## Calculated distance to the site's neighbours and substitution energy of aluminium-doped crystals

Here we compare 10 aluminium-doped crystals. For each one the table gives the distance to the site's neighbours and substitution energy. The values come from MACE-MPA-0 calculations in MACE 0.3.16.

| crystal | crystal structure | defect | mean distance to neighbours (Å) | substitution energy (eV) |
|---|---|---|---|---|
| SiO2 | P4_2/mnm | Al-doped, cell of 24 atoms | 1.879 | 0.46 |
| Si5Ge | P2/m | Al-doped, cell of 24 atoms | 2.443 | 0.42 |
| Si3Ge5 | P-43m | Al-doped, cell of 32 atoms | 2.480 | 0.16 |
| Zr3TiSi4 | Pm | Al-doped, cell of 32 atoms | 2.721 | 0.90 |
| Si3H | – | Al-doped, sheet, cell of 32 atoms | 2.441 | 0.57 |
| Si3N4 | Fd-3m | Al-doped, cell of 28 atoms | 1.963 | -0.40 |
| HfC | P6_3/mmc | Al-doped, cell of 32 atoms | 2.199 | 2.57 |
| Si7Ge5 | Cm | Al-doped, cell of 24 atoms | 2.447 | 0.45 |
| SiGeO4 | Cmmm | Al-doped, cell of 24 atoms | 1.897 | 0.23 |
| SiC | P3m1 | Al-doped, cell of 40 atoms | 1.984 | 0.63 |

Compare the distance to the site's neighbours with the substitution energy. No clear trend links them in this set.

All defects here are neutral, and we take their energies for atoms exchanged with the pure elements.